**Calculated bulk modulus and band gap of crystals of space group P2/m**

For 9 crystals of space group P2/m, the bulk modulus and band gap were calculated in VASP 6.6.1 with LDA, and the table collects the results. The mean atomic mass was not a calculated result but followed from the formula.

```
crystal	mean atomic mass (u)	bulk modulus (GPa)	band gap (eV)
FeRuTe4	111.2	122	0.00
FeNiS4	40.5	159	0.00
LiAg2	74.2	69	0.00
CoOsSb4	122.7	133	0.00
Sc8AlInN10	32.1	227	0.23
FeRuSe4	78.8	152	0.28
YScAl2N4	30.5	226	0.48
GaInCu2O4	47.0	163	0.75
YScGaInN4	46.8	200	1.45
```

Where the band gap was larger, the bulk modulus was usually higher too. A counterexample was GaInCu2O4 compared with Sc8AlInN10. Its band gap of 0.75 eV exceeded the 0.23 eV of Sc8AlInN10, but its bulk modulus of 163 GPa was lower than the 227 GPa of Sc8AlInN10.